Calculated minimum direct gaps of crystals of three elements

Calculations with PBEsol in VASP provided the minimum direct gaps of 13 crystals of three elements, which are summarized in the table below. Structural relaxation had been done separately, with PBE, prior to the calculations reported here. Unlike the other columns, the mean atomic mass is taken from the formula and not from the calculations.

```
crystal          mean atomic mass (u)  minimum direct gap (eV)
LiNbO3 (C2/m)                   29.57                      3.6
K4NaCl5 (R-3m)                  35.66                      4.8
YGa3O6 (R3)                     39.41                      2.8
GaAlP2 (Cm)                     39.66                      1.5
LiAgO (I4/mmm)                  43.60                      1.6
Zr2N2O (P2_1/m)                 45.29                      1.5
HfGe5N8 (I-4)                   46.69                      1.1
Si2PbC3 (P3m1)                  49.90                      0.8
YTaO4 (P2/c)                    55.64                      4.4
BaSnO3 (R32)                    60.81                      1.3
Ba2In2O5 (Ima2)                 64.92                      0.8
PbZrO3 (I4/m)                   69.28                      2.3
Cs3RbCl4 (Cmmm)                 78.25                      4.8
```

Comparing the mean atomic mass with the minimum direct gap across the table reveals no consistent pattern.